Below, degree of spin polarisation near the Fermi level and maximum atomic spin moment for 7 crystals of three elements. All of it was calculated in FLEUR at the LDA level. The crystal structures were relaxed beforehand with rVV10, a different method from the one used here.

```json
[
  {"crystal": "MnGa2S4", "structure": "P-3m1", "degree of spin polarisation (%)": 29.91, "max. spin moment of an atom (μB)": 4.210},
  {"crystal": "V2Ge2Te5", "structure": "P-3m1", "degree of spin polarisation (%)": 95.69, "max. spin moment of an atom (μB)": 2.012},
  {"crystal": "In3Co2Au3", "structure": "P3m1", "degree of spin polarisation (%)": 31.61, "max. spin moment of an atom (μB)": 1.744},
  {"crystal": "VSnS4", "structure": "P-3m1", "degree of spin polarisation (%)": 86.91, "max. spin moment of an atom (μB)": 1.034},
  {"crystal": "HfVS4", "structure": "P-3m1", "degree of spin polarisation (%)": 82.99, "max. spin moment of an atom (μB)": 1.010},
  {"crystal": "Ga2CoS4", "structure": "P-3m1", "degree of spin polarisation (%)": 96.32, "max. spin moment of an atom (μB)": 0.852},
  {"crystal": "ReSbBr", "structure": "P-6m2", "degree of spin polarisation (%)": 10.38, "max. spin moment of an atom (μB)": 0.559}
]
```

In this table, degree of spin polarisation near the Fermi level and maximum atomic spin moment show no clear relation.